**Calculated minimum direct gap, effective hole mass and effective electron mass of crystals of three elements**

The table lists the minimum direct gap, effective hole mass and effective electron mass of 11 crystals of three elements, as calculated at the revPBE level with Quantum ESPRESSO. The calculations were based on structures relaxed in advance with PBE. The mean atomic mass is not a result of the calculations but follows directly from the chemical formula.

| crystal | minimum direct gap (eV) | hole mass (mₑ) | electron mass (mₑ) | mean atomic mass (u) |
|---|---|---|---|---|
| Zn2TeSe (P3m1) | 0.55 | 0.220 | 0.09 | 84.33 |
| Na3Li3As2 (P3m1) | 0.73 | 0.321 | 0.11 | 29.95 |
| Na3Li3Sb2 (P3m1) | 0.98 | 0.345 | 0.13 | 41.66 |
| ScInN2 (R-3m) | 2.37 | 0.425 | 0.73 | 46.95 |
| ScAlN2 (R-3m) | 2.61 | 0.487 | 0.38 | 24.99 |
| Na3Li3P2 (P3m1) | 1.17 | 0.508 | 0.17 | 18.97 |
| Si5SnC6 (Cm) | 1.53 | 0.568 | 0.30 | 27.60 |
| ZnSiN2 (P3m1) | 0.65 | 0.613 | 0.22 | 30.37 |
| NbAlO4 (I4_1/a) | 3.08 | 1.069 | 1.87 | 30.65 |
| MgAl2O4 (R3m) | 4.53 | 2.031 | 0.38 | 20.32 |
| Y2ZnO4 (R3m) | 2.45 | 2.617 | 0.41 | 43.88 |

Among the crystals listed, the effective electron mass is largest for NbAlO4, at 1.87 mₑ, and smallest for Zn2TeSe, at 0.09 mₑ. A tendency is observed for the effective electron mass to be larger where the minimum direct gap is larger. Not every pair fits. For MgAl2O4 the minimum direct gap is 4.53 eV and the effective electron mass is 0.38 mₑ. For ScInN2 they are 2.37 eV and 0.73 mₑ. The effective electron mass of MgAl2O4 is smaller, although its minimum direct gap is larger.